## Data set: change in volume per atom and distance to the site's neighbours of point defects in crystals that contain lanthanum

What follows is a table of change in volume per atom and distance to the site's neighbours for 17 point defects in crystals that contain lanthanum, computed with UPET 0.3.1 at the PET-OMat-S level.

```
crystal     crystal structure                                               defect  change in volume (%)  mean distance to neighbours (Å)
LaSi2                I4_1/amd                           Hf-doped, cell of 30 atoms                −2.630                           3.1180
La4Ti3O12                 R-3                           Hf-doped, cell of 38 atoms                −1.554                           2.1321
LaNiO3                   R-3c                           Ca-doped, cell of 40 atoms                −0.782                           2.6511
LaIrGe3                  I4mm                                             6.67% Si                −0.699                           2.5607
LaGa3Cu                  I4mm                           Co-doped, cell of 25 atoms                −0.344                           2.3789
LaScAl4                  Pmma                           Ga-doped, cell of 24 atoms                −0.215                           2.7569
LaNbO4                 I4_1/a                           Ru-doped, cell of 48 atoms                −0.150                           1.8445
LaYO3                    P3m1   16.7% Ti, −1.2% biaxial strain in the (0001) plane                 0.050                           1.9088
LaIn3              Cu3Au type                                             4.17% Sb                 0.277                           3.4118
La2O3                   P-3m1      11.1% F, −1% biaxial strain in the (0001) plane                 0.400                           2.8574
LaNi2P2                I4/mmm                                              5.56% S                 0.542                           2.4958
ThLaPt4Si4               Cmmm                           Ga-doped, cell of 30 atoms                 0.805                           2.5882
LaSb2As3                 Amm2  8.33% Sn, +1.5% biaxial strain in the (10-10) plane                 1.186                           3.0733
LiLa2FeO6                 R-3                           Ru-doped, cell of 40 atoms                 1.275                           1.9365
Ba2LaTaO6                 R-3                                              16.7% N                 1.843                           2.0501
LaNi5                  P6/mmm                                               10% Zn                 2.085                           2.4708
LaRh3B                  Pm-3m                                               25% Al                 5.819                           2.3536
```

Of all entries, LaIn3 with 4.17% Sb has the largest distance to the site's neighbours, at 3.4118 Å, while Ru-doped LaNbO4 has the smallest distance to the site's neighbours, at 1.8445 Å. There is no evident connection between the distance to the site's neighbours and the change in volume per atom of the crystals listed here.